For 8 crystals that contain tantalum, the table gives the volume per atom, formation energy and density as calculated with PBEsol in VASP.

| crystal | structure | volume per atom (Å³) | formation energy (eV/atom) | density (g/cm³) |
|---|---|---|---|---|
| ScTaNbAlO8 | P2 | 10.811 | −3.0931 | 6.064 |
| TiTa2Nb3N6 | P3m1 | 10.472 | −1.4167 | 10.208 |
| TaV5N6 | P-62m | 8.718 | −1.2796 | 8.249 |
| TiTa2CN2 | P-6m2 | 10.543 | −1.0818 | 11.806 |
| TaVSi4 | C2/m | 13.519 | −0.4950 | 7.047 |
| TaW3Si7Ge | Imm2 | 13.808 | −0.4027 | 10.039 |
| Ta4Si3Ge | Pmmm | 15.668 | −0.2507 | 11.667 |
| ZrTa3Nb2Sn2 | Pmm2 | 18.683 | −0.1438 | 11.746 |

The formation energy ranges from −3.0931 eV/atom for ScTaNbAlO8 to −0.1438 eV/atom for ZrTa3Nb2Sn2. A higher formation energy mostly goes with a larger volume per atom in this table. Against this tendency, TaV5N6 has a higher formation energy than ScTaNbAlO8 (−1.2796 eV/atom against −3.0931 eV/atom) and still a smaller volume per atom (8.718 Å³ against 10.811 Å³). Grouping the crystals helps here: the 3 that contain silicon have a mean formation energy of −0.3828 eV/atom, the rest a mean of −1.4030 eV/atom.